For this exercise we took 6 crystals of space group Imma and calculated their formation energy, density and mean nearest-neighbour distance with HSE06, using the unnamed plane-wave code. The results are in the table. The mean atomic mass depended only on the formula, so it was not part of the calculated results.

| crystal | formation energy (eV/atom) | density (g/cm³) | mean nearest-neighbour distance (Å) | mean atomic mass (u) |
|---|---|---|---|---|
| VIr2W | -0.4304 | 18.1 | 2.54 | 154.8 |
| TiMoN | -0.8510 | 7.4 | 2.03 | 52.6 |
| InRuPb | 0.1347 | 10.5 | 2.79 | 141.0 |
| WMoN | -0.1655 | 13.6 | 2.11 | 97.9 |
| NbCrMo | 0.4188 | 8.7 | 2.63 | 80.3 |
| Y2Cu2SeSO2 | -2.1925 | 5.9 | 2.33 | 56.0 |

As a rule, a higher density went along with a higher mean atomic mass in this table. The rule was a tendency, and it had exceptions. Not all crystals followed this. Compared with Y2Cu2SeSO2, TiMoN had a higher density, 7.4 g/cm³ against 5.9 g/cm³, and still a lower mean atomic mass, 52.6 u against 56.0 u. At first it may seem odd that Y2Cu2SeSO2 was less dense than TiMoN while having heavier atoms. The explanation was the space each atom occupied, 15.88 Å³ for Y2Cu2SeSO2 against 11.76 Å³ for TiMoN. Density is mean atomic mass divided by volume per atom, and here the volume won. The density was highest for VIr2W at 18.1 g/cm³ and lowest for Y2Cu2SeSO2 at 5.9 g/cm³.